Here you find 15 point defects in crystals that contain oxygen with their change in volume per atom, gap between filled and empty levels and distance to the site's neighbours, each calculated with r2SCAN+rVV10 in the unnamed code.

| crystal | crystal structure | defect | change in volume (%) | gap between filled and empty levels (eV) | mean distance to neighbours (Å) |
|---|---|---|---|---|---|
| KSrCO3F | P-6m2 | P-doped, cell of 42 atoms | 4.25 | 1.313 | 1.762 |
| Ba2In2O5 | Ima2 | P-doped, cell of 36 atoms | 3.73 | 0.771 | 2.453 |
| SiO2 | I-42d | Sb-doped, cell of 48 atoms | 2.50 | 0.827 | 1.983 |
| LaVO4 | P2_1/c | Nb-doped, cell of 24 atoms | 1.73 | 3.904 | 1.850 |
| FeSbO4 | Cmmm | F-doped, cell of 24 atoms | 1.64 | 0.000 | 2.160 |
| BiFeO3 | R3c | Ag-doped, cell of 40 atoms | 1.48 | 0.315 | 2.173 |
| MgZn7O8 | Amm2 | 12.5% N | 0.01 | 0.000 | 1.966 |
| LiNbO3 | R3c | 25% Si | -0.09 | 0.148 | 1.802 |
| BaZrO3 | cubic perovskite | Hf-doped, cell of 40 atoms | -0.25 | 3.773 | 2.086 |
| MoO3 | Pnma | 12.5% V | -0.76 | 0.000 | 1.804 |
| BaTiO3 | P4mm | Sr-doped, cell of 40 atoms | -1.01 | 2.239 | 2.789 |
| SrLu2O4 | Cmcm | Ca-doped, cell of 28 atoms | -1.29 | 3.387 | 2.484 |
| Sr4SnO6 | R-3c | Ge-doped, cell of 44 atoms | -1.48 | 3.617 | 1.963 |
| SnPb3O6 | R-3 | 16.7% In | -1.73 | 0.000 | 2.174 |
| Ta2O5 | Pmmn | 25% Al | -3.73 | 0.000 | 1.902 |

Of all entries, P-doped KSrCO3F shows the largest change in volume per atom (4.25 %) and Ta2O5 with 25% Al the smallest (-3.73 %). Knowing the distance to the site's neighbours of a crystal here tells you little about its change in volume per atom. With distances to the site's neighbours of 2.173 Å and 2.174 Å, Ag-doped BiFeO3 and SnPb3O6 with 16.7% In are close in distance to the site's neighbours, yet their changes in volume per atom (1.48 % against -1.73 %) are clearly apart.